## Electron affinity and band gap in films with (10-10) faces

For 9 films with (10-10) faces, electron affinity and band gap were calculated with LDA, using CP2K. The results are collected below.

| crystal | crystal structure | film | electron affinity (eV) | band gap (eV) |
|---|---|---|---|---|
| B6AsP2N3(10-10) | P31m | 8.7 Å | 4.2 | 0.5 |
| Ge(10-10) | P6_3/mmc | 13.9 Å, H-capped | 3.2 | 0.5 |
| AlGaCu2O4(10-10) | P-3m1 | 7.6 Å | 4.4 | 0.9 |
| MgTe(10-10) | NiAs type | 10.9 Å | 5.0 | 1.1 |
| AlP(10-10) | wurtzite | 6.7 Å | 4.1 | 1.8 |
| ZnS(10-10) | wurtzite | 13.1 Å | 3.7 | 2.2 |
| AlN(10-10) | wurtzite | 10.8 Å | 3.0 | 2.9 |
| SiC(10-10) | P6_3mc | 5.3 Å, H-capped | 1.9 | 3.2 |
| Cs2ZrF6(10-10) | P-3m1 | 21.4 Å | 0.7 | 6.8 |

Band gap and electron affinity mostly change in opposite directions, with larger band gaps going along with smaller electron affinities. Compare MgTe(10-10) and Ge(10-10). With 1.1 eV, the band gap of MgTe(10-10) is larger than the 0.5 eV of Ge(10-10), yet its electron affinity, 5.0 eV, is larger than 3.2 eV.